Calculated Poisson's ratio, elastic constant C44, transverse speed of sound and static permittivity of crystals that contain beryllium

We calculated the Poisson's ratio, elastic constant C44, transverse speed of sound and static permittivity of 11 crystals that contain beryllium. The method was PBE, and the program was VASP. The results are in the table.

<table>
<tr><th>crystal</th><th>structure</th><th>Poisson's ratio</th><th>C44 (GPa)</th><th>transverse speed of sound (km/s)</th><th>static relative permittivity</th></tr>
<tr><td>LiBeAs</td><td>P6_3/mmc</td><td>0.21</td><td>17.18</td><td>3.32</td><td>23.1</td></tr>
<tr><td>BeS</td><td>zinc blende</td><td>0.21</td><td>82.17</td><td>5.31</td><td>7.3</td></tr>
<tr><td>BeTe</td><td>zinc blende</td><td>0.21</td><td>49.20</td><td>2.84</td><td>8.6</td></tr>
<tr><td>LiBeP</td><td>P4/nmm</td><td>0.22</td><td>41.81</td><td>4.64</td><td>15.2</td></tr>
<tr><td>LiBeAs</td><td>P4/nmm</td><td>0.24</td><td>35.19</td><td>3.14</td><td>16.2</td></tr>
<tr><td>ZnBeS2</td><td>I-42d</td><td>0.26</td><td>60.54</td><td>3.73</td><td>8.6</td></tr>
<tr><td>BaBe3O4</td><td>P-62c</td><td>0.26</td><td>55.88</td><td>4.22</td><td>8.5</td></tr>
<tr><td>ZnBeS2</td><td>P-4m2</td><td>0.26</td><td>58.96</td><td>3.70</td><td>8.5</td></tr>
<tr><td>Zn2Be2SeS3</td><td>P3m1</td><td>0.28</td><td>33.08</td><td>3.23</td><td>8.9</td></tr>
<tr><td>Zn6BeCdS8</td><td>P-42m</td><td>0.30</td><td>43.34</td><td>2.84</td><td>9.4</td></tr>
<tr><td>ZnBeCdS3</td><td>P3m1</td><td>0.32</td><td>24.71</td><td>2.67</td><td>9.6</td></tr>
</table>

We saw a tendency in the table. Where the static permittivity was higher, the elastic constant C44 was mostly lower. The tendency failed for LiBeP and Zn2Be2SeS3. LiBeP had a higher static permittivity (15.2 against 8.9). But its elastic constant C44 of 41.81 GPa was higher than the 33.08 GPa of Zn2Be2SeS3. The static permittivity was highest for LiBeAs (P6_3/mmc) (23.1) and lowest for BeS (7.3). The 3 crystals that contain lithium had a mean static permittivity of 18.2. The others averaged 8.7.